### Mean nearest-neighbour distance, maximum zone-centre phonon frequency without LO shift and minimum optical phonon frequency for crystals of four elements

VASP 6.6.1 was used with PBE to calculate the mean nearest-neighbour distance, maximum zone-centre phonon frequency without LO shift and minimum optical phonon frequency of the 7 crystals of four elements tabulated below. Mean atomic mass depends only on the formula, so it is listed as given rather than computed.

```
crystal,structure,mean nearest-neighbour distance (Å),mean atomic mass (u),"max. phonon at Γ, no LO shift (cm⁻¹)",min. optical phonon at Γ (cm⁻¹)
Sr3Ti2SnO9,P4/mmm,2.1401,41.4,761.3,-180.4
K3Cr2AgO8,P-3m1,1.9439,32.7,955.0,14.2
GaIn3Bi2As2,R3m,2.7257,122.7,192.8,23.8
K4GeCS6,P-62m,2.3685,36.1,860.5,31.6
AlIn2Sb2P,P3m1,2.6503,88.5,310.6,38.1
KIn2PC,P4mm,2.5229,62.3,362.2,58.8
Sc2AlInO6,R3,1.9959,32.8,638.9,157.9
```

Of the crystals listed, K3Cr2AgO8 has the smallest mean nearest-neighbour distance (1.9439 Å) and GaIn3Bi2As2 the largest (2.7257 Å). There is a broad tendency for a higher mean atomic mass to go with a larger mean nearest-neighbour distance. Sr3Ti2SnO9 and K4GeCS6 go against this tendency. The mean atomic mass of Sr3Ti2SnO9 is higher (41.4 u compared with 36.1 u), but its mean nearest-neighbour distance, at 2.1401 Å, is smaller than the 2.3685 Å of K4GeCS6. Imaginary phonon frequencies appear in the table with a minus sign. A structure with one or more of these is not stable in this form.